GPAW was used with r2SCAN to calculate the substitution energy and maximum gap near the Fermi level of the 14 arsenic-doped crystals tabulated below.

```
crystal,crystal structure,defect,substitution energy (eV),max. gap near the Fermi level (eV)
KNaSe,half-Heusler,"As-doped, cell of 24 atoms",3.2,1.510
ZnS,R3m,"As-doped, cell of 30 atoms",2.8,2.264
Cd3Se2S,R3,"As-doped, cell of 24 atoms",2.4,0.973
CdSe,zinc blende,"As-doped, cell of 32 atoms",2.2,0.867
Cd3SeS2,P3m1,"As-doped, cell of 36 atoms",2.2,0.851
Cd3Te2Se,P3m1,"As-doped, cell of 36 atoms",2.0,0.779
Zn3Ga2Se6,R3,"As-doped, cell of 33 atoms",1.9,1.483
RuS2,Pa-3,"As-doped, cell of 24 atoms",1.3,0.734
ZnHg2Te3,Cm,"As-doped, cell of 24 atoms",1.0,0.213
Si7Ge9,P3m1,"As-doped, cell of 48 atoms",0.6,0.207
Si3Ge2,C2/m,"As-doped, cell of 30 atoms",0.6,0.682
SiGe,P3m1,"As-doped, cell of 24 atoms",0.6,0.485
Ge4Te3Se,Cm,"As-doped, cell of 24 atoms",0.4,0.295
AlGa3Sb4,P3m1,"As-doped, cell of 32 atoms",-0.2,0.230
```

The highest substitution energy in the table belongs to As-doped KNaSe (3.2 eV), and the lowest to As-doped AlGa3Sb4 (-0.2 eV). As a rule, though not without exception, a larger maximum gap near the Fermi level is accompanied by a higher substitution energy in this set. As-doped Zn3Ga2Se6 and As-doped Cd3SeS2 go against this tendency. The maximum gap near the Fermi level of As-doped Zn3Ga2Se6 is larger (1.483 eV compared with 0.851 eV), but its substitution energy, at 1.9 eV, is lower than the 2.2 eV of As-doped Cd3SeS2. Of the crystals in the table, 4 contain germanium. Their mean substitution energy is 0.6 eV, whereas the others average 1.9 eV.